Calculated minimum direct gaps of crystals that contain germanium

Table 1 gives calculated values of minimum direct gaps for 15 crystals that contain germanium. The calculations used PBE and were run in GPAW 26.7.0. Before these calculations, all structures had been relaxed with PBEsol. Unlike the other columns, the mean atomic mass comes from the formula alone.

| crystal | structure | mean atomic mass (u) | minimum direct gap (eV) |
|---|---|---|---|
| GePbTeSe | R3m | 121.60 | 0.4 |
| ZrGePbO6 | P2 | 51.89 | 2.3 |
| SiGeSn4O8 | P3m1 | 50.25 | 1.4 |
| HfSiGeN4 | Cm | 47.89 | 0.5 |
| Si6GeSn | Pm | 44.98 | 0.3 |
| Ge3N4 | I-43d | 39.13 | 2.0 |
| Ga4GeO8 | C2/m | 36.89 | 2.4 |
| TiGe2SnO8 | Cmmm | 36.65 | 2.0 |
| SiGe2SnO8 | Immm | 35.00 | 2.0 |
| Zr2SiGeO8 | Cmm2 | 34.26 | 2.4 |
| Zr2SiGeO8 | I-4 | 34.26 | 4.1 |
| MgGeO2 | Amm2 | 32.23 | 1.4 |
| Mg2Zn2SiGeO8 | Imm2 | 29.15 | 2.6 |
| Si2GeN4 | P2_1/m | 26.40 | 3.9 |
| Mg2SiGeO6 | R3 | 24.53 | 4.8 |

Crystals with a higher mean atomic mass tend to have a smaller minimum direct gap. One exception concerns Ga4GeO8 and MgGeO2. Of the two, Ga4GeO8 has the higher mean atomic mass, at 36.89 u compared with 32.23 u. Its minimum direct gap of 2.4 eV is nevertheless larger than the 1.4 eV found for MgGeO2. At 4.8 eV, the minimum direct gap of Mg2SiGeO6 is the largest in the set. At 0.3 eV, that of Si6GeSn is the smallest.